What you see in the table are the volume per atom, density and minimum direct gap of 11 crystals that contain titanium, calculated with PBE using CP2K 2026.2. The mean atomic mass is just the formula's atomic masses averaged, so it is not an output of the calculations. As a rule, PBE gives slightly larger volumes than measured, and therefore slightly lower densities.

| crystal | volume per atom (Å³) | density (g/cm³) | minimum direct gap (eV) | mean atomic mass (u) |
|---|---|---|---|---|
| BaNaTiBiO6 (F-43m) | 14.007 | 6.1 | 0.31 | 51.3 |
| ZrHf2TiSe8 (I-42m) | 23.945 | 6.5 | 0.34 | 94.0 |
| CaTi2PbO6 (I-42m) | 12.098 | 6.0 | 1.83 | 43.9 |
| Ca3ZrTi2O9 (P4/mmm) | 12.691 | 3.9 | 1.89 | 30.1 |
| Sr3ZrTi2O9 (P4/mmm) | 13.159 | 5.0 | 2.07 | 39.6 |
| CaTi2PbO6 (Imm2) | 12.241 | 6.0 | 2.22 | 43.9 |
| ZrTiPb2O6 (I4mm) | 14.167 | 7.6 | 2.71 | 64.9 |
| HfTi2GeO8 (P2) | 12.176 | 5.4 | 2.78 | 39.6 |
| Ti3SiO8 (Pm) | 15.594 | 2.7 | 2.80 | 25.0 |
| HfTi2SnO8 (P2) | 13.063 | 5.5 | 2.94 | 43.4 |
| Zr2HfTiO8 (P-42m) | 11.055 | 6.7 | 3.39 | 44.7 |

The density is highest for ZrTiPb2O6 (7.6 g/cm³) and lowest for Ti3SiO8 (2.7 g/cm³). The mean atomic mass and the density mostly go up together here. Where the mean atomic mass is higher, the density is usually higher too. One pair that breaks the pattern is BaNaTiBiO6 and Zr2HfTiO8. The mean atomic mass of BaNaTiBiO6 is 51.3 u and that of Zr2HfTiO8 is 44.7 u, yet the density of BaNaTiBiO6, 6.1 g/cm³, is lower than the 6.7 g/cm³ of Zr2HfTiO8. You might expect BaNaTiBiO6 to be denser than Zr2HfTiO8, given its heavier atoms. But they take up more room, 14.007 Å³ per atom compared with 11.055 Å³, and since density is mean atomic mass over volume per atom, this decides it.